**Results for crystals of space group P-43m: minimum optical phonon frequency and formation energy**

Using UPET at the PET-OMAD-S level, we obtain the minimum optical phonon frequency and formation energy of 15 crystals of space group P-43m, listed in the table.

```
crystal,min. optical phonon at Γ (cm⁻¹),formation energy (eV/atom)
Ta4Ge3C,-57.31,0.681
Na3VTe4,15.17,-0.449
AlGa3Bi4,26.01,0.073
NbAu3Se4,31.29,-0.292
BaLi3GaTe4,41.56,-0.682
AlIn3As4,46.38,-0.247
SrLi3GaTe4,50.24,-0.711
Na2Mg3Te4,51.02,-0.784
Na2Zn3Te4,52.12,-0.410
Al4Sb3P,67.27,-0.192
Al4SbAs3,76.49,-0.331
HfW3C4,84.23,0.287
Sn3C5,157.64,1.055
Si5C3,236.62,0.131
ScB3N4,379.90,-0.790
```

For these crystals, knowing the minimum optical phonon frequency tells us little about the formation energy. The mean formation energy is 0.538 eV/atom among the 4 crystals that contain carbon and -0.438 eV/atom among the others. The formation energy is highest for Sn3C5, at 1.055 eV/atom, and lowest for ScB3N4, at -0.790 eV/atom.

The table reports phonon frequencies, and negative values in it denote imaginary frequencies. These indicate that the crystal is not stable in the structure we compute.